**Longitudinal speed of sound, minimum optical phonon frequency, maximum zone-centre phonon frequency without LO shift and elastic constant C13 for a set of crystals of three elements**

The table lists longitudinal speed of sound, minimum optical phonon frequency, maximum zone-centre phonon frequency without LO shift and elastic constant C13 for 13 crystals of three elements, calculated with PBEsol in the unnamed code.

| crystal | longitudinal speed of sound (km/s) | min. optical phonon at Γ (cm⁻¹) | max. phonon at Γ, no LO shift (cm⁻¹) | C13 (GPa) |
|---|---|---|---|---|
| ThCs2F6 (P-62m) | 3.356 | 38.00 | 438.02 | 21.29 |
| InCd2N (R-3m) | 3.545 | 40.37 | 351.29 | 48.63 |
| TiGa2Ag (P-6m2) | 4.977 | 79.76 | 276.81 | 80.96 |
| GaInS3 (R32) | 5.142 | 65.92 | 348.34 | 53.98 |
| Ta4WMo5 (P4/mmm) | 5.286 | 49.32 | 257.58 | 164.45 |
| Hf4CN2 (I-4m2) | 5.320 | 129.26 | 590.02 | 115.99 |
| Al4CoIr2 (R-3m) | 5.556 | 73.79 | 368.38 | 124.07 |
| NaTaO3 (R3c) | 5.671 | 65.34 | 938.45 | 84.49 |
| LiTaO3 (R3c) | 5.750 | 138.08 | 903.35 | 82.56 |
| TiTaSi (P-62m) | 5.917 | 101.57 | 497.80 | 143.63 |
| AlWN2 (P3m1) | 6.588 | 172.76 | 768.74 | 160.17 |
| ZrMo3N4 (P-3m1) | 8.482 | 137.50 | 605.93 | 210.02 |
| Sc5InN6 (P-3m1) | 8.803 | 91.49 | 639.08 | 100.40 |

Of all entries, Sc5InN6 shows the highest longitudinal speed of sound (8.803 km/s) and ThCs2F6 the lowest (3.356 km/s). Where the minimum optical phonon frequency is higher, the longitudinal speed of sound is usually higher too.

LiTaO3 and Sc5InN6 do not follow this tendency. LiTaO3 has the higher minimum optical phonon frequency (138.08 cm⁻¹ against 91.49 cm⁻¹), but its longitudinal speed of sound is lower (5.750 km/s against 8.803 km/s). With almost equal minimum optical phonon frequency values, 138.08 cm⁻¹ for LiTaO3 and 137.50 cm⁻¹ for ZrMo3N4, the two differ clearly in longitudinal speed of sound: 5.750 km/s against 8.482 km/s.